Band gap and mean nearest-neighbour distance computed for crystals of space group I-42m that contain phosphorus

The band gap and mean nearest-neighbour distance given below for 6 crystals of space group I-42m that contain phosphorus come from calculations with r2SCAN in VASP 6.6.1. The column of mean atomic masses is derived from the formulas, not from the calculations.

```
crystal    mean atomic mass (u)  band gap (eV)  mean nearest-neighbour distance (Å)
Au3PTe4                  141.54            0.0                                2.635
Ga4Bi2SbP                106.20            0.0                                2.520
ZnIn2SnP4                 67.20            1.1                                2.450
Ga4SbAs2P                 72.68            0.9                                2.428
Re3P                     147.40            0.0                                2.420
Li3PS4                    22.50            3.3                                2.196
```

The band gap tends to run against the mean atomic mass, being smaller for most crystals whose mean atomic mass is higher. Calculations of this kind leave open whether every crystal here can be made, and some of them exist only on paper.